# Calculated surface energy and band gap of films that contain tellurium

Listed here are the surface energy and band gap of 9 films that contain tellurium, each value calculated with PBEsol in GPAW 26.7.0.

| crystal | crystal structure | film | surface energy (J/m²) | band gap (eV) |
|---|---|---|---|---|
| KMo3Te3(0001) | P6_3/m | 11.4 Å | 0.84 | 0.0 |
| Pt2Te3Se(010) | Cm | 6.0 Å | 0.83 | 0.0 |
| MgCd2Te3(010) | Imm2 | 6.9 Å | 0.30 | 1.8 |
| LiSbTe2(100) | P-42_1m | 7.3 Å | 0.29 | 0.8 |
| MgTe3(100) | P-42_1m | 3.9 Å | 0.30 | 0.9 |
| ReTe2(110) | Pa-3 | 4.6 Å | 0.82 | 0.0 |
| LiGaTe2(11-20) | R3m | 6.5 Å | 0.25 | 1.0 |
| AgAuTe(100) | Cmcm | 4.4 Å | 0.32 | 1.9 |
| Bi2TeO2(101) | I4/mmm | 11.4 Å | 0.50 | 0.6 |

In this table the highest surface energy belongs to KMo3Te3(0001), with 0.84 J/m², and the lowest surface energy to LiGaTe2(11-20), with 0.25 J/m². As a rule, the band gap falls as the surface energy rises in this table, though not in every case. The tendency does not hold for AgAuTe(100) and LiSbTe2(100). The surface energy of AgAuTe(100) is higher (0.32 J/m² against 0.29 J/m²), but its band gap (1.9 eV) is larger than that of LiSbTe2(100) (0.8 eV).